## Notes on crystals of space group Immm that contain cobalt: lattice parameter b, volume per atom and density

Calculations with EAM in LAMMPS give the lattice parameter b, volume per atom and density of 12 crystals of space group Immm that contain cobalt. The table collects the results. One column differs in kind. The mean atomic mass follows from the formula and is not a calculated result.

```
crystal     b (Å)  mean atomic mass (u)  volume per atom (Å³)  density (g/cm³)
AlCo3      4.1182                    51                12.034            7.030
Fe3Co      4.0297                    57                11.535            8.150
Co2Cu3     3.5776                    62                11.557            8.866
Co2Ni2Cu   3.5506                    60                11.182            8.874
Co2NiCu2   3.5796                    61                11.338            8.894
Co4Pd      3.5552                    68                12.046            9.433
CoMo3      4.4156                    87                14.966            9.619
Co2Pd      3.6230                    75                12.579            9.869
FeCo5NiPt  5.0436                    76                11.336           11.064
FeCoNi5Pt  5.0118                    75                11.118           11.264
Co5NiPt2   5.1552                    93                11.819           13.058
CoNi5Pt2   5.1134                    93                11.541           13.355
```

Knowing the volume per atom of a crystal in this table does not tell us much about its mean atomic mass. In volume per atom, Co2Cu3 and CoNi5Pt2 are nearly alike, at 11.557 Å³ and 11.541 Å³. In mean atomic mass they differ clearly, at 62 u and 93 u.